**Computed Poisson's ratio, elastic constant C12 and elastic constant C11 of selected crystals that contain indium**

Table contents: Poisson's ratio, elastic constant C12 and elastic constant C11 of 8 crystals that contain indium, from PET-OMat-S calculations performed with UPET.

```
crystal	structure	Poisson's ratio	C12 (GPa)	C11 (GPa)
Sc6InN7	R-3m	0.221	101	386.8
ScAlGa3InN6	R3	0.282	110	261.6
ScInB2O6	R-3	0.293	117	303.5
ScAl2InN4	P-42m	0.293	119	214.0
Ga2InBi3	I-4m2	0.301	16	57.4
Li2InNi	F-43m	0.305	49	73.1
ScIn5N6	P-4m2	0.313	56	211.2
InCuSn	half-Heusler	0.363	47	93.9
```

The data show a general trend of elastic constant C11 falling with increasing Poisson's ratio. Compared with Ga2InBi3, ScIn5N6 has a higher Poisson's ratio (0.313 against 0.301), while its elastic constant C11 is higher (211.2 GPa against 57.4 GPa). The 5 crystals that contain scandium have a mean Poisson's ratio of 0.280, against 0.323 for the remainder.